Below are WC values of degree of spin polarisation near the Fermi level, density of states near the Fermi level and net spin moment per atom for 6 crystals that contain ruthenium, all calculated with Quantum ESPRESSO. Crystal structures were taken from earlier r2SCAN relaxations.

| crystal | structure | degree of spin polarisation (%) | DOS within 0.2 eV of the Fermi level (states/eV per atom) | net moment per atom (μB) |
|---|---|---|---|---|
| SrRuO3 | cubic perovskite | 1 | 0.4 | 0.38 |
| SrCaRu2O6 | I-42m | 32 | 0.5 | 0.36 |
| CaRu2PbO6 | I-42m | 36 | 0.6 | 0.33 |
| FeRuBi2O6 | R3 | 43 | 0.6 | 0.39 |
| Fe2RuSn | F-43m | 48 | 0.7 | 1.32 |
| FeRuSb2O6 | R3 | 37 | 0.7 | 0.37 |

The highest degree of spin polarisation near the Fermi level in the table belongs to Fe2RuSn (48 %), the lowest degree of spin polarisation near the Fermi level to SrRuO3 (1 %). Across the table, a higher degree of spin polarisation near the Fermi level and a higher density of states near the Fermi level generally occur together. FeRuBi2O6 runs against this trend: its degree of spin polarisation near the Fermi level is higher than that of FeRuSb2O6 (43 % against 37 %), yet its density of states near the Fermi level is lower (0.6 states/eV per atom against 0.7 states/eV per atom). The 3 crystals that contain iron have a mean degree of spin polarisation near the Fermi level of 43 %, the others one of 23 %.